## Computed values for crystals that contain silicon: shear modulus and elastic constant C13

We look at 16 crystals that contain silicon in this table. The columns hold the shear modulus and elastic constant C13. Every value was calculated with UPET using PET-OMat-S.

| crystal | structure | shear modulus (GPa) | C13 (GPa) |
|---|---|---|---|
| Ta3Mo3Si2C4 | P3m1 | 129.5 | 192 |
| Si3PbC4 | P3m1 | 122.7 | 59 |
| Ta2V2Si4As3P | I4mm | 109.8 | 87 |
| Zr2TaSi2 | P4/mbm | 95.6 | 98 |
| MnSi2 | P4/mmm | 80.8 | 111 |
| LaOs3Si2 | P6/mmm | 74.3 | 157 |
| Zr2CuAgSi4 | P-4m2 | 73.7 | 76 |
| VNiSi4 | R-3m | 59.5 | 84 |
| Ti3Si3N8 | P-6 | 58.4 | 112 |
| SiGe | P6_3mc | 53.7 | 27 |
| Si7Sn | P-4m2 | 49.4 | 53 |
| ZrNbSiGe | R3m | 46.0 | 112 |
| Pd4SiGe | P4/mmm | 40.6 | 121 |
| CoPtSi2Ge2 | R-3m | 32.1 | 111 |
| Ru4SiPb3 | R3 | 30.6 | 68 |
| NiPtSi4 | R-3m | 19.8 | 131 |

In this table, knowing the shear modulus of a crystal tells you little about its elastic constant C13. The two are not clearly linked. Look at one pair: LaOs3Si2 and Zr2CuAgSi4. The shear modulus hardly differs (74.3 GPa, 73.7 GPa). The elastic constant C13 differs a good deal (157 GPa, 76 GPa).